# Point defects in crystals that contain tantalum and their calculated distance to the site's neighbours and maximum atomic spin moment

We consider 6 point defects in crystals that contain tantalum. Their distance to the site's neighbours and maximum atomic spin moment, given in the table, are results of r2SCAN+D3(BJ) calculations carried out in the unnamed code.

```json
[
  {"crystal": "K2TaSbO6", "crystal structure": "Fm-3m", "defect": "N-doped, cell of 40 atoms", "mean distance to neighbours (Å)": 2.00, "max. spin moment of an atom (μB)": 0.6},
  {"crystal": "LiTaO3", "crystal structure": "R3c", "defect": "7.14% Te", "mean distance to neighbours (Å)": 2.04, "max. spin moment of an atom (μB)": 0.2},
  {"crystal": "ScTaO4", "crystal structure": "P2/c", "defect": "25% Hf", "mean distance to neighbours (Å)": 2.08, "max. spin moment of an atom (μB)": 0.2},
  {"crystal": "Ta2O5", "crystal structure": "Cmmm", "defect": "C-doped, cell of 28 atoms", "mean distance to neighbours (Å)": 2.09, "max. spin moment of an atom (μB)": 1.1},
  {"crystal": "Ta2VO6", "crystal structure": "P4_2/mnm", "defect": "F-doped, cell of 36 atoms", "mean distance to neighbours (Å)": 2.19, "max. spin moment of an atom (μB)": 2.2},
  {"crystal": "TaSe2", "crystal structure": "P6_3/mmc", "defect": "25% V", "mean distance to neighbours (Å)": 2.52, "max. spin moment of an atom (μB)": 1.3}
]
```

In most cases, the crystals whose distance to the site's neighbours is larger are also those whose maximum atomic spin moment is larger. One exception is ScTaO4 with 25% Hf. Its distance to the site's neighbours of 2.08 Å exceeds the 2.00 Å of N-doped K2TaSbO6, while its maximum atomic spin moment, at 0.2 μB, is smaller than that of N-doped K2TaSbO6, at 0.6 μB.